Crystals that contain selenium, computed density and mean nearest-neighbour distance

Calculated values of density and mean nearest-neighbour distance for 15 crystals that contain selenium follow. Method: SevenNet-0. Program: SevenNet. The mean atomic mass is not a calculated result. It follows from the formula.

| crystal | structure | density (g/cm³) | mean atomic mass (u) | mean nearest-neighbour distance (Å) |
|---|---|---|---|---|
| Be2SeS | P-4m2 | 3.382 | 32 | 2.1475 |
| LiInSe2 | I-42d | 4.283 | 70 | 2.5887 |
| Pb2SeS | Pmm2 | 7.600 | 131 | 2.9981 |
| Cd2SeS | P4/mmm | 6.232 | 84 | 2.8178 |
| Co4Se5S3 | R3 | 6.458 | 61 | 2.3413 |
| Pd7Se2 | P2_1/c | 10.250 | 100 | 2.4914 |
| CsRbSc2Se4 | C2/m | 4.434 | 78 | 2.9421 |
| Co4Se7S | R3 | 6.943 | 68 | 2.3937 |
| La8TeSe2SO8 | C2/m | 6.101 | 78 | 2.5454 |
| MgTi2Se2S2 | C2/m | 4.216 | 49 | 2.5419 |
| Mg2SiGeSe6 | R3 | 4.612 | 62 | 2.5259 |
| MgHg3SeS3 | Pm | 6.160 | 100 | 2.5599 |
| Na2Ag2TeSe | P4mm | 5.317 | 78 | 2.9228 |
| In4SeSO4 | P-6m2 | 6.656 | 63 | 2.3513 |
| Cd2TeSe | Pmn2_1 | 5.420 | 108 | 2.7385 |

Of all entries, Pb2SeS shows the largest mean nearest-neighbour distance (2.9981 Å) and Be2SeS the smallest mean nearest-neighbour distance (2.1475 Å). Where the mean nearest-neighbour distance is larger, the mean atomic mass is usually higher too. Compare LiInSe2 and Pd7Se2: mean nearest-neighbour distance 2.5887 Å against 2.4914 Å, mean atomic mass 70 u against 100 u. Despite the larger mean nearest-neighbour distance, LiInSe2 has the lower mean atomic mass. Likewise, CsRbSc2Se4 has a larger mean nearest-neighbour distance than MgHg3SeS3 (2.9421 Å, 2.5599 Å), and still its mean atomic mass of 78 u is lower than the 100 u found for MgHg3SeS3. Although MgTi2Se2S2 and MgHg3SeS3 are close in mean nearest-neighbour distance (2.5419 Å and 2.5599 Å), the mean atomic mass of MgTi2Se2S2 is 49 u and that of MgHg3SeS3 is 100 u. These calculations do not show whether all of these crystals can be made. Some exist only on paper.